Calculated band gap and ionisation energy for films that contain nitrogen

The table below lists band gap and ionisation energy for 15 films that contain nitrogen, all calculated with PW91 in SIESTA 5.4.2. For the structures themselves, a prior relaxation with PBEsol was used.

```
crystal	crystal structure	film	band gap (eV)	ionisation energy (eV)
B2PN(11-20)	R3m	8.7 Å	0.236	4.83
YSc4N5(110)	I4/mmm	4.6 Å	0.275	2.76
ScN(001)	rock salt	4.5 Å	0.457	3.08
AlGa2P2N(100)	Imm2	7.2 Å	0.477	4.96
GaInN2(010)	Pmc2_1	17.5 Å	0.576	5.01
YSc2InN4(100)	I-4m2	11.6 Å	1.000	3.50
Ge3N4(0001)	P6_3/m	6.2 Å	1.135	6.09
Y2ScGaN4(010)	Cm	6.5 Å	1.399	2.94
Al2PN(11-20)	P3m1	5.2 Å	1.426	5.30
MgGeN2(100)	Pna2_1	13.8 Å	1.443	4.63
TiSiN2O(010)	Cc	11.6 Å	1.811	5.04
AlBN2(11-20)	R3m	8.5 Å	2.375	5.02
AlN(110)	–	11 Å, Al at the surface	2.631	5.58
Si2N2O(110)	–	9 Å, N at the surface	3.650	6.74
BN(10-10)	wurtzite	11.0 Å	3.859	6.50
```

BN(10-10) has the largest band gap here (3.859 eV), and B2PN(11-20) the smallest (0.236 eV). Crystals with a larger band gap mostly have a higher ionisation energy as well, though not in every case.

Compare Y2ScGaN4(010) with B2PN(11-20): Y2ScGaN4(010) has the larger band gap, 1.399 eV against 0.236 eV, while its ionisation energy of 2.94 eV is lower than the 4.83 eV of B2PN(11-20). The band gap of Y2ScGaN4(010) (1.399 eV) is close to that of Al2PN(11-20) (1.426 eV). Their ionisation energy, however, is 2.94 eV and 5.30 eV respectively.